Results for crystals that contain niobium: longitudinal speed of sound, transverse speed of sound and formation energy

For 8 crystals that contain niobium, the longitudinal speed of sound, transverse speed of sound and formation energy were calculated with r2SCAN in the unnamed plane-wave code and are given below. Unlike the other columns, the mean atomic mass does not come from the calculations but from the formula.

| crystal | structure | longitudinal speed of sound (km/s) | transverse speed of sound (km/s) | mean atomic mass (u) | formation energy (eV/atom) |
|---|---|---|---|---|---|
| Ba2NbRuO6 | Fm-3m | 6.328 | 3.29 | 56.5 | -2.6914 |
| Nb5VCoRh | Pmm2 | 6.138 | 3.23 | 84.7 | -0.1425 |
| TiNbMoC2 | R3m | 7.743 | 4.43 | 52.1 | -0.6378 |
| Nb3Bi | Pm-3n | 5.001 | 2.61 | 121.9 | -0.0490 |
| Zr2HfNbN4 | P-6m2 | 7.348 | 4.20 | 63.7 | -1.7200 |
| Nb3Ni | Pm-3n | 5.944 | 3.13 | 84.4 | -0.0713 |
| Nb2CuRu | P4/mmm | 5.351 | 2.26 | 87.6 | -0.0365 |
| Nb4Al2CN | P-3m1 | 7.340 | 4.24 | 56.5 | -0.7190 |

The transverse speed of sound follows the longitudinal speed of sound in most cases: a higher longitudinal speed of sound, a higher transverse speed of sound. The trend does not hold for Zr2HfNbN4 compared with Nb4Al2CN. With a longitudinal speed of sound of 7.348 km/s against 7.340 km/s, Zr2HfNbN4 still has the lower transverse speed of sound, 4.20 km/s against 4.24 km/s.